### A table of entropy at 298 K, linear thermal expansion coefficient at 300 K and minimum optical phonon frequency for crystals of space group Pnma

For this exercise we took 14 crystals of space group Pnma and calculated their entropy at 298 K, linear thermal expansion coefficient at 300 K and minimum optical phonon frequency with PET-OMAD-S, using UPET 0.3.1. The results are in the table.

| crystal | entropy at 298 K (J/(K·mol of atoms)) | linear thermal expansion at 300 K (×10⁻⁶/K) | min. optical phonon at Γ (cm⁻¹) |
|---|---|---|---|
| PbBr2 | 53.26 | 31.9 | 14.5 |
| PbCl2 | 45.37 | 24.3 | 23.2 |
| TiCu | 31.46 | 13.0 | 35.4 |
| BaH2 | 19.58 | 17.9 | 57.6 |
| LuPtSi | 37.34 | 10.1 | 71.0 |
| TaPtSi | 33.02 | 9.3 | 72.1 |
| SrH2 | 15.97 | 18.2 | 78.4 |
| TaPdSi | 30.34 | 10.3 | 85.9 |
| TiPdSi | 25.65 | 9.0 | 108.8 |
| HfNiSi | 27.74 | 8.6 | 108.8 |
| ZrPdSi | 28.16 | 8.8 | 112.9 |
| CaH2 | 12.05 | 16.1 | 121.2 |
| TiNiSi | 22.15 | 8.7 | 150.1 |
| MoP | 22.43 | 6.2 | 175.8 |

When we sorted the crystals by linear thermal expansion coefficient at 300 K, the minimum optical phonon frequency mostly went the other way: where the linear thermal expansion coefficient at 300 K was larger, the minimum optical phonon frequency was usually lower. The trend breaks for CaH2 and TaPtSi. Although the linear thermal expansion coefficient at 300 K of CaH2 is larger (16.1 ×10⁻⁶/K, compared with 9.3 ×10⁻⁶/K for TaPtSi), the minimum optical phonon frequency of CaH2 is higher (121.2 cm⁻¹, compared with 72.1 cm⁻¹). The minimum optical phonon frequency was highest for MoP at 175.8 cm⁻¹ and lowest for PbBr2 at 14.5 cm⁻¹.